**Calculated density of states near the Fermi level, distance to the site's neighbours and change in volume per atom for point defects in crystals that contain lanthanum**

The table below lists density of states near the Fermi level, distance to the site's neighbours and change in volume per atom for 14 point defects in crystals that contain lanthanum, calculated with r2SCAN in the unnamed plane-wave code.

| crystal | crystal structure | defect | DOS within 0.4 eV of the Fermi level (states/eV per atom) | mean distance to neighbours (Å) | change in volume (%) |
|---|---|---|---|---|---|
| LaScPd6 | P4/mmm | In-doped, cell of 32 atoms | 0.21 | 2.88 | 0.973 |
| LaPd2As2 | I4/mmm | Cu-doped, cell of 25 atoms | 0.31 | 2.48 | -0.527 |
| LaCu2Si2 | I4/mmm | Co-doped, cell of 25 atoms | 0.34 | 2.32 | -0.627 |
| La2Al2I | P6_3/mmc | 25% S | 0.42 | 3.13 | -2.877 |
| LaSi2 | I4_1/amd | Ga-doped, cell of 30 atoms | 0.43 | 2.43 | 0.340 |
| LaInCu2 | Heusler | Pt-doped, cell of 32 atoms | 0.44 | 2.99 | 0.565 |
| LaIrGe | I4_1md | Cd-doped, cell of 30 atoms | 0.61 | 2.61 | 1.208 |
| LaNi2P2 | I4/mmm | 10% S | 0.61 | 2.49 | 3.857 |
| La2GaIn | P4/mmm | Cu-doped, cell of 32 atoms | 0.64 | 3.23 | -0.375 |
| LaTe | rock salt | Sc-doped, cell of 32 atoms | 0.71 | 3.08 | -1.455 |
| La5Pb3 | P6_3/mcm | Sr-doped, cell of 32 atoms | 0.81 | 3.52 | 0.415 |
| La7Ni3 | P6_3mc | 8.33% Pd | 1.03 | 3.02 | 0.694 |
| LaHg | P4/mmm | 25% Cd, +3% biaxial strain in the (001) plane | 1.09 | 3.62 | 0.671 |
| La | hcp | 2.78% Y, +0.8% biaxial strain in the (0001) plane | 1.67 | 3.71 | -0.232 |

As a tendency, the crystals whose distance to the site's neighbours is larger also show a higher density of states near the Fermi level. Against the tendency, In-doped LaScPd6 shows a larger distance to the site's neighbours than Ga-doped LaSi2 (2.88 Å against 2.43 Å) together with a lower density of states near the Fermi level (0.21 states/eV per atom against 0.43 states/eV per atom).